For each of 11 crystals of two elements, the table shows the mean nearest-neighbour distance and formation energy. These figures were computed with MACE-MPA-0, using MACE.

| crystal | structure | mean nearest-neighbour distance (Å) | formation energy (eV/atom) |
|---|---|---|---|
| WAs2 | C2/m | 2.5840 | −0.0753 |
| VZn3 | Cu3Au type | 2.7084 | −0.0318 |
| LiMg7 | P-6m2 | 3.1406 | −0.0072 |
| WMo5 | P2/m | 2.7303 | −0.0012 |
| AgPt3 | Cmmm | 2.7814 | −0.0005 |
| Mn2Fe3 | Immm | 2.4468 | 0.0413 |
| TaW3 | Ama2 | 2.6190 | 0.0588 |
| NiRu2 | P4/nmm | 2.5908 | 0.1149 |
| Cr3Re7 | P3m1 | 2.5998 | 0.1441 |
| NbMn | R-3m | 2.6148 | 0.2519 |
| AgIr3 | Cu3Au type | 2.7602 | 0.4807 |

Knowing the mean nearest-neighbour distance of a crystal here says little about its formation energy. AgPt3 and AgIr3 have nearly the same mean nearest-neighbour distance, 2.7814 Å and 2.7602 Å, but clearly different formation energies: −0.0005 eV/atom and 0.4807 eV/atom. At one end of the formation energy column stands AgIr3 with 0.4807 eV/atom. At the other end stands WAs2 with −0.0753 eV/atom.